Band gap and lattice parameter a of crystals of space group F-43m that contain lead

The table lists the band gap and lattice parameter a of 8 crystals of space group F-43m that contain lead, calculated with PBE in SIESTA.

```
crystal,band gap (eV),a (Å)
MgFePbH6,0.76,7.03
BaNbCrPbO6,0.89,8.05
BaZrSnPbO6,2.95,8.38
BaSrZrPbO6,1.83,8.53
CaNbCrPbO6,0.70,7.92
SrZrHfPbO6,2.94,8.34
SrNbCrPbO6,0.77,7.97
MnCoNiPb,0.00,6.20
```

Where the lattice parameter a is larger, the band gap is mostly larger too. BaSrZrPbO6 and BaZrSnPbO6 run against this: BaSrZrPbO6 has the larger lattice parameter a (8.53 Å against 8.38 Å), yet its band gap is smaller, 1.83 eV against 2.95 eV. The band gap of BaZrSnPbO6 is the largest in the table, at 2.95 eV, and that of MnCoNiPb the smallest, at 0.00 eV.